**Calculated layer spacing and minimum direct gap of sheets that contain hydrogen**

Below are layer spacing and minimum direct gap for 13 sheets that contain hydrogen, as obtained from calculations with rev-vdW-DF2 in VASP.

| crystal | form | layer spacing (Å) | minimum direct gap (eV) |
|---|---|---|---|
| LiHO | 2 layers | 4.33 | 3.631 |
| ZnCdH4O4 | 2 layers | 4.61 | 2.024 |
| CdH2O2 | 2 layers | 4.64 | 1.927 |
| MgH2O2 | 3 layers | 4.67 | 3.082 |
| SiH | 3 layers | 5.00 | 2.181 |
| GeH | 3 layers | 5.01 | 0.838 |
| As3H5O10 | 2 layers | 5.45 | 3.167 |
| AlHO2 | 5 layers | 6.02 | 4.127 |
| SnPHO3 | 2 layers | 6.10 | 3.955 |
| ScHO2 | 2 layers | 6.52 | 3.933 |
| LiH2NO3 | 2 layers | 7.15 | 2.514 |
| Mg2H2O3 | 2 layers | 7.38 | 2.484 |
| Si3H | turned 180°, H over H | 13.61 | 1.435 |

Sorting the entries by layer spacing does not produce any clear trend in minimum direct gap. With almost equal layer spacing values, 5.00 Å for SiH and 5.01 Å for GeH, the two differ clearly in minimum direct gap: 2.181 eV against 0.838 eV.